Table of surface energy and density of states near the Fermi level for films that contain silicon

The following 14 films that contain silicon were calculated with r2SCAN in the unnamed plane-wave code, and the table gives their surface energy and density of states near the Fermi level.

| crystal | crystal structure | film | surface energy (J/m²) | DOS within 0.2 eV of the Fermi level (states/eV per atom) |
|---|---|---|---|---|
| BaSi2(11-20) | CdI2 type | 6.1 Å | 0.58 | 0.522 |
| Pt2SiGe(100) | Pmma | 5.0 Å | 0.66 | 0.149 |
| SiSn2Pb(010) | P2_1/m | 8.9 Å | 0.69 | 0.325 |
| Si3C(11-20) | R3m | 4.9 Å | 1.20 | 0.376 |
| ThGaSi(100) | I-4m2 | 6.2 Å | 1.26 | 0.519 |
| CoNiSi2(001) | P2_1 | 13.4 Å | 1.36 | 0.450 |
| ThCoSi3(100) | I4mm | 8.3 Å | 1.39 | 0.348 |
| PtSi(001) | Pnma | 5.9 Å | 1.58 | 0.499 |
| CoNi2Si6(100) | I4/mmm | 5.7 Å | 1.73 | 0.494 |
| Co2PtSi6(001) | Immm | 17.3 Å | 1.95 | 0.349 |
| Ti2CoNi2Si4(11-20) | P3m1 | 7.7 Å | 2.16 | 0.551 |
| WSiGe(100) | I4mm | 4.9 Å | 2.27 | 0.426 |
| CoNiSiGe(010) | Pmc2_1 | 11.6 Å | 2.28 | 0.321 |
| TiSi(001) | Pnma | 9.9 Å | 2.58 | 0.769 |

No clear dependence of the density of states near the Fermi level on the surface energy can be read from the table. The mean density of states near the Fermi level is 0.299 states/eV per atom over the 3 crystals that contain germanium and 0.473 states/eV per atom over all other entries. At the upper end of the density of states near the Fermi level range is TiSi(001) with 0.769 states/eV per atom. At the lower end is Pt2SiGe(100) with 0.149 states/eV per atom.